**Values of electron affinity, mean nearest-neighbour distance and minimum direct gap for films that contain cadmium**

We calculated the electron affinity, mean nearest-neighbour distance and minimum direct gap of 9 films that contain cadmium with PBE+D4, using CP2K 2026.2, and collected the results in this table.

| crystal | crystal structure | film | electron affinity (eV) | mean nearest-neighbour distance (Å) | minimum direct gap (eV) |
|---|---|---|---|---|---|
| Cd2BiAs(010) | – | 8 Å, Bi at the surface | 3.7 | 2.738 | 0.4 |
| CdAs(010) | – | 8 Å, As at the surface | 3.7 | 2.574 | 0.7 |
| Cd2SbAs(010) | – | 8 Å, Sb at the surface | 3.7 | 2.658 | 0.7 |
| Cd3TeSe2(110) | – | 13 Å, Te at the surface | 4.3 | 2.656 | 0.9 |
| CdSe(10-10) | wurtzite | 18.7 Å | 4.7 | 2.636 | 1.0 |
| Cd3Se2S(110) | – | 13 Å, S at the surface | 4.7 | 2.578 | 1.1 |
| Cd2HgSeS2(11-20) | P3m1 | 8.4 Å | 4.4 | 2.530 | 1.3 |
| ZnCdTe2(11-20) | P3m1 | 6.8 Å | 3.4 | 2.672 | 2.1 |
| CaCdF4(11-20) | R-3m | 7.6 Å | 3.2 | 2.306 | 3.9 |

The 4 crystals that contain selenium have a mean electron affinity of 4.5 eV, the others one of 3.5 eV. There is no clear connection between the minimum direct gap and the electron affinity for these crystals.